Calculated distance to the site's neighbours, change in volume per atom and substitution energy for point defects in crystals that contain calcium

Calculated with MACE-MPA-0 in MACE: distance to the site's neighbours, change in volume per atom and substitution energy of 17 point defects in crystals that contain calcium.

```
crystal,crystal structure,defect,mean distance to neighbours (Å),change in volume (%),substitution energy (eV)
Ca2ZnN2,I4/mmm,"Ga-doped, cell of 25 atoms",1.8064,-0.12,-0.006
Ca3VAs2C,P-6m2,"Lu-doped, cell of 28 atoms",2.4658,4.59,-2.218
CaSc2O4,Cmcm,"Na-doped, cell of 42 atoms",2.4864,0.16,3.329
CaPdBr6,R-3,"Pt-doped, cell of 32 atoms",2.5071,0.11,-0.432
CaAl2Si2,P-3m1,"Zn-doped, cell of 30 atoms",2.5303,-0.02,0.316
Ca2Be4As3P,Cm,"Te-doped, cell of 50 atoms",2.5573,1.04,0.392
Ca3SiO,Imma,"P-doped, cell of 30 atoms",2.6386,5.82,5.481
CaO,rock salt,"As-doped, cell of 32 atoms",2.6525,5.84,7.327
CaPd2,cubic Laves,"Cd-doped, cell of 24 atoms",2.7512,1.59,0.070
CaPbS2,R-3m,"Cu-doped, cell of 28 atoms",2.8106,-0.71,4.477
CaS,zinc blende,"As-doped, cell of 32 atoms",2.8199,1.17,2.409
CaMgNi4,F-43m,"In-doped, cell of 24 atoms",2.9467,0.87,-0.065
BaCaSb4,Pm,"Cd-doped, cell of 24 atoms",2.9958,-0.43,0.144
CaLa2S4,I-42d,"Na-doped, cell of 28 atoms",3.0760,0.88,1.861
CaB6,Pm-3m,"Hf-doped, cell of 56 atoms",3.1014,0.05,2.662
CaHg,CsCl type,"Ga-doped, cell of 32 atoms",3.2580,-0.57,0.223
Ca3TeC,Pm-3m,"Br-doped, cell of 35 atoms",3.6234,0.96,1.017
```

As-doped CaO has the largest change in volume per atom in the table, 5.84 %. Cu-doped CaPbS2 has the smallest, -0.71 %. Across these crystals, change in volume per atom does not follow substitution energy in any clear way. Mean change in volume per atom: 3.94 % for the 3 crystals that contain oxygen, 0.67 % for the others. The defects are neutral. Their energies refer to atoms exchanged with the pure elements.